Distance to the site's neighbours and substitution energy of antimony-doped crystals

I calculated the distance to the site's neighbours and substitution energy of 19 antimony-doped crystals with PBE in Quantum ESPRESSO, and the results are in the table below.

```
crystal   crystal structure                             defect  mean distance to neighbours (Å)  substitution energy (eV)
In                      fcc         Sb-doped, cell of 27 atoms                           3.3721                       0.0
Ca2Mg3Si               R-3m         Sb-doped, cell of 24 atoms                           3.1503                      -1.1
HgTe                 P3_121         Sb-doped, cell of 24 atoms                           2.9593                       0.7
AuSn              NiAs type         Sb-doped, cell of 32 atoms                           2.9265                       0.2
PbS               rock salt         Sb-doped, cell of 32 atoms                           2.9154                       2.1
RuSi                  P2_13         Sb-doped, cell of 32 atoms                           2.8224                       2.3
MgCdTe2                P3m1         Sb-doped, cell of 36 atoms                           2.8001                       2.2
Cd3TeSeS                 Cm         Sb-doped, cell of 24 atoms                           2.7914                       1.3
Cd2TeSe                P3m1         Sb-doped, cell of 36 atoms                           2.7825                       1.5
In2Pt          antifluorite         Sb-doped, cell of 24 atoms                           2.7734                       0.2
GeSe2                     –  Sb-doped, sheet, cell of 36 atoms                           2.7104                      -0.1
Ge4Sn                   R3m         Sb-doped, cell of 30 atoms                           2.6889                       0.3
SiGe2                  P3m1         Sb-doped, cell of 24 atoms                           2.6412                       0.8
AlAs            zinc blende         Sb-doped, cell of 32 atoms                           2.6332                       0.8
MoS2                      –  Sb-doped, sheet, cell of 36 atoms                           2.5912                       5.3
Ge3C                  P-3m1         Sb-doped, cell of 32 atoms                           2.5670                       1.4
Ga4PN3                P-43m         Sb-doped, cell of 32 atoms                           2.5276                       2.1
SnSiO4               C222_1         Sb-doped, cell of 24 atoms                           2.0099                       1.4
RhO2               P4_2/mnm         Sb-doped, cell of 24 atoms                           2.0046                      -1.5
```

Knowing the substitution energy of one of these crystals doesn't tell you much about its distance to the site's neighbours. The smallest distance to the site's neighbours belongs to Sb-doped RhO2, at 2.0046 Å. The largest belongs to Sb-doped In, at 3.3721 Å.